For 10 point defects in crystals that contain bromine, the maximum gap near the Fermi level, distance to the site's neighbours and maximum atomic spin moment were calculated with r2SCAN, using the unnamed plane-wave code. The values are collected below.

```
crystal	crystal structure	defect	max. gap near the Fermi level (eV)	mean distance to neighbours (Å)	max. spin moment of an atom (μB)
Th2BrN2Cl	P2_1/m	Se-doped, cell of 24 atoms	2.481	3.55	0.4
SrHBr	P4/nmm	Te-doped, cell of 48 atoms	2.945	3.28	0.5
Pb2BrClF2	P4mm	S-doped, cell of 24 atoms	2.079	3.10	0.7
LaBr2Cl	Pm	25% Ca	3.514	3.08	0.3
CdBr2	–	Au-doped, sheet, cell of 36 atoms	2.139	2.80	0.4
Cs2SnI5Br	I4mm	Nb-doped, cell of 36 atoms	0.660	2.78	0.7
AgBr	wurtzite	Te-doped, cell of 48 atoms	1.267	2.67	0.2
CdSbS2Br	C2/m	16.7% Se	1.875	2.65	0.2
CsAuBr3	I4/mmm	Te-doped, cell of 30 atoms	1.071	2.53	0.3
BiSb3Br4O4	–	Sn-doped, sheet, cell of 24 atoms	0.891	2.21	0.2
```

On the whole, the maximum gap near the Fermi level rises with the distance to the site's neighbours: where the distance to the site's neighbours is larger, the maximum gap near the Fermi level tends to be larger too. This does not hold for Se-doped Th2BrN2Cl against LaBr2Cl with 25% Ca. With 3.55 Å its distance to the site's neighbours is larger than the 3.08 Å of LaBr2Cl with 25% Ca, but its maximum gap near the Fermi level is smaller: 2.481 eV compared with 3.514 eV. The maximum gap near the Fermi level ranges from 0.660 eV for Nb-doped Cs2SnI5Br up to 3.514 eV for LaBr2Cl with 25% Ca.